The following table gives the elastic constant C44, minimum optical phonon frequency and elastic constant C12 of 15 crystals of four elements, as calculated in UPET 0.3.1 with PET-OMat-S.

| crystal | structure | C44 (GPa) | min. optical phonon at Γ (cm⁻¹) | C12 (GPa) |
|---|---|---|---|---|
| Ga3InAs2N2 | P3m1 | 25 | 30.80 | 54 |
| Zn2CdTeS2 | P3m1 | 17 | 22.72 | 35 |
| Ga4InSb3N2 | R3m | 20 | 19.95 | 58 |
| Al6Co2AgIr3 | P-3m1 | 48 | 68.30 | 142 |
| LiAgPbN2 | P-4m2 | 3 | 12.13 | 71 |
| HfNbW2C3 | R3m | 45 | 71.72 | 162 |
| ZrTi3NbN5 | I4mm | 110 | 107.17 | 208 |
| Li4InAuGe2 | R-3m | 6 | 33.22 | 29 |
| ZrHfTi2Cr8 | P3m1 | 44 | 111.84 | 144 |
| Sr3VMnO8 | R3m | 26 | −79.63 | 48 |
| Zr2Co2SbAs | R3m | 86 | 126.97 | 71 |
| AlCoNiCu | F-43m | 125 | 171.81 | 165 |
| CdNiTeSe | R3m | 8 | 35.85 | 43 |
| NbAlWC | P-3m1 | 122 | 66.74 | 92 |
| Y3BePS4 | P-43m | 38 | 64.79 | 58 |

The minimum optical phonon frequency ranges from −79.63 cm⁻¹ for Sr3VMnO8 to 171.81 cm⁻¹ for AlCoNiCu. The minimum optical phonon frequency and the elastic constant C44 mostly move in the same direction. A crystal with a higher minimum optical phonon frequency usually also has a higher elastic constant C44. One exception: Li4InAuGe2 has a higher minimum optical phonon frequency than Sr3VMnO8 (33.22 cm⁻¹ against −79.63 cm⁻¹), while the elastic constant C44 of Li4InAuGe2 is lower (6 GPa against 26 GPa). The mean minimum optical phonon frequency is 122.36 cm⁻¹ for the 3 crystals that contain cobalt, and 41.44 cm⁻¹ for all the others.

A negative entry among the phonon frequencies should be read as an imaginary frequency. It indicates that the structure is not stable in this form. Calculations of this kind do not show whether all of these crystals can be made, and some of them exist only on paper.